Table of band gap, density, volume per atom and formation energy for crystals of space group C2/c

We use VASP 6.6.1 to calculate, with PBEsol, the band gap, density, volume per atom and formation energy of 10 crystals of space group C2/c. The table collects the results.

| crystal | band gap (eV) | density (g/cm³) | volume per atom (Å³) | formation energy (eV/atom) |
|---|---|---|---|---|
| AlTlF4 | 4.377 | 6.26 | 13.58 | -2.993 |
| GdNbO4 | 3.297 | 7.00 | 12.43 | -3.262 |
| ZnGeO3 | 1.770 | 5.53 | 11.18 | -1.636 |
| InCuSi2O6 | 1.324 | 3.82 | 14.35 | -2.082 |
| InAuS3 | 0.415 | 6.31 | 21.47 | -0.250 |
| Co2Os | 0.000 | 15.16 | 11.25 | 0.045 |
| AuPt3 | 0.000 | 20.99 | 15.47 | 0.047 |
| GeSn3 | 0.000 | 7.18 | 24.78 | 0.048 |
| InCuO | 0.000 | 6.03 | 17.84 | -0.458 |
| Co2NiSi6 | 0.000 | 5.06 | 12.59 | -0.575 |

- The band gap and the formation energy mostly move in opposite directions in this table.
- The tendency fails for InAuS3 against Co2NiSi6: the band gap of InAuS3 is larger (0.415 eV versus 0.000 eV), and still its formation energy is higher (-0.250 eV/atom versus -0.575 eV/atom).
- Splitting the table, we find a mean formation energy of -1.859 eV/atom among the 4 crystals that contain oxygen and -0.613 eV/atom among the remaining ones.
- GeSn3 has the highest formation energy in the table, 0.048 eV/atom, and GdNbO4 has the lowest formation energy, -3.262 eV/atom.

Measured band gaps are usually larger than those that PBEsol gives.